# Crystals that contain barium, band gap, density and volume per atom

I ran PBEsol calculations in VASP for 10 crystals that contain barium, and the table collects their band gap, density and volume per atom.

```
crystal,band gap (eV),density (g/cm³),volume per atom (Å³)
BaLaAg4 (F-43m),0.0,8.4,23.348
BaHfFe2O6 (P4/mmm),0.0,8.3,10.499
BaSrPt2O6 (P-6m2),1.6,8.2,14.484
Ba2TiRuO6 (P4/mmm),0.0,6.9,12.593
Ba2Zr3PbO9 (P4/mmm),3.2,6.8,14.553
Ba2YSbO6 (Fm-3m),3.9,6.5,14.810
BaSrPrSbO6 (F-43m),0.0,6.3,15.387
BaSnTe2 (R-3m),1.2,5.8,36.807
Ba3ZnCd2 (P-3m1),0.0,5.6,34.541
BaCaAsI (Pmm2),0.5,3.4,46.191
```

I see no clear relation between band gap and density in this table. Whether these crystals can all be made is outside what the calculations show, and a few of them exist only on paper.